**Crystals with the half-Heusler structure: band gap, Fermi velocity and lattice parameter a**

The table below lists the band gap, Fermi velocity and lattice parameter a of 6 crystals with the half-Heusler structure, all calculated with TPSS in VASP 6.6.1.

| crystal | band gap (eV) | mean Fermi velocity (×10⁵ m/s) | a (Å) |
|---|---|---|---|
| ZrRuSb | 0.00 | 2.76 | 6.3108 |
| InIrAs | 0.00 | 6.07 | 6.2109 |
| MgAgSn | 0.00 | 10.02 | 6.5004 |
| MgCuSn | 0.00 | 10.14 | 6.1929 |
| MgAuSn | 0.00 | 10.10 | 6.4762 |
| InIrBi | 0.00 | 6.88 | 6.5448 |

We find no obvious pattern linking the Fermi velocity to the lattice parameter a across the table. The lattice parameter a ranges from 6.1929 Å for MgCuSn up to 6.5448 Å for InIrBi.